The following table holds the band gap, density and mean nearest-neighbour distance of 13 crystals that contain indium. The values come from calculations in the unnamed code with r2SCAN.

```
crystal              band gap (eV)  density (g/cm³)  mean nearest-neighbour distance (Å)
AlInC3N6 (R3c)               2.879             3.22                                1.379
Ga4In3P7 (R3m)               1.203             4.41                                2.399
AlIn3AsP3 (Cm)               1.389             4.49                                2.456
GaIn5As2P4 (P1)              0.783             4.96                                2.495
In4GeSb2S (I-42m)            0.000             5.32                                2.690
Sc2GaInO6 (R3)               3.965             5.38                                2.021
In2GeTe (I-42d)              0.171             5.45                                2.699
GaIn2As3 (I-4m2)             0.198             5.47                                2.561
Ga2In2Bi2SbAs (R3m)          0.000             6.36                                2.705
In2O (Pn-3m)                 0.000             6.43                                2.176
TaInSe2S2 (P2_1/c)           0.000             6.60                                2.501
InAg (R-3m)                  0.000             8.92                                2.972
MnInAgPd (F-43m)             0.000             9.36                                2.807
```

The density and the band gap tend to move in opposite directions: where the density is higher, the band gap is mostly smaller. Sc2GaInO6 and Ga4In3P7 depart from this tendency. The density of Sc2GaInO6 is higher (5.38 g/cm³ against 4.41 g/cm³), but its band gap is larger (3.965 eV against 1.203 eV). The density of Sc2GaInO6, 5.38 g/cm³, is close to that of GaIn2As3, 5.47 g/cm³. Their band gaps differ clearly: 3.965 eV against 0.198 eV.